**Point defects in crystals that contain molybdenum: calculated maximum shift of a host atom and gap between filled and empty levels**

For 13 point defects in crystals that contain molybdenum, the table shows the maximum shift of a host atom and gap between filled and empty levels. These were obtained from r2SCAN calculations in the unnamed plane-wave code.

```
crystal     crystal structure                                                      defect  max. shift of a host atom (Å)  gap between filled and empty levels (eV)
Mo5Te2Se8                   –    Te-on-Se antisite (site 4 of 8), sheet, cell of 30 atoms                          0.073                                     1.438
MoO3                   P2_1/c                            O interstitial, cell of 33 atoms                          0.800                                     1.278
CoMoTeO6                    –                         Mo vacancy, sheet, cell of 35 atoms                          1.853                                     1.217
WMoS4                       –   S vacancy (next to 2 Mo and 1 W), sheet, cell of 35 atoms                          0.088                                     1.137
NbReMoS6                    –  S vacancy (next to 1 Mo and 2 Re), sheet, cell of 26 atoms                          0.089                                     0.364
Li2CuWMoO8                 P1                  Li vacancy (site 2 of 2), cell of 25 atoms                          0.346                                     0.344
W2MoSeS5                    –   W vacancy (next to 5 S and 1 Se), sheet, cell of 26 atoms                          0.225                                     0.169
WMo2Si6                  C222                                 W vacancy, cell of 35 atoms                          0.121                                     0.000
Ba2MnMoO6               Fm-3m                           Mn interstitial, cell of 31 atoms                          0.506                                     0.000
Ba2CaMoO6                I4/m                           Mo interstitial, cell of 31 atoms                          0.827                                     0.000
MoSi2                  P6_222                                Mo vacancy, cell of 26 atoms                          0.112                                     0.000
WMoO6                      Pc                            W interstitial, cell of 33 atoms                          0.645                                     0.000
MnMoO4                   P2/c                                Mo vacancy, cell of 23 atoms                          0.304                                     0.000
```

Knowing the gap between filled and empty levels of a crystal here says little about its maximum shift of a host atom. If only the 7 crystals that contain oxygen are counted, the mean maximum shift of a host atom is 0.754 Å. The other crystals give a mean of 0.118 Å.